## Computed density and lattice parameter a for crystals of the Cu3Au type

Using SCAN as implemented in GPAW, we computed the density and lattice parameter a of 11 crystals of the Cu3Au type. The table below summarizes these values.

| crystal | density (g/cm³) | a (Å) |
|---|---|---|
| HfIr3 | 21.1 | 3.9032 |
| LuGa3 | 9.0 | 4.1407 |
| Ga3Rh | 8.9 | 3.8699 |
| ScGa3 | 6.3 | 4.0708 |
| PdMo3 | 10.8 | 3.9302 |
| PtMo3 | 13.3 | 3.9248 |
| InAg3 | 10.0 | 4.1687 |
| YTl3 | 11.3 | 4.6933 |
| LaPb3 | 10.6 | 4.9182 |
| NiMo3 | 10.1 | 3.8424 |
| YIn3 | 7.4 | 4.5893 |

No clear connection between the lattice parameter a and the density emerges from these values.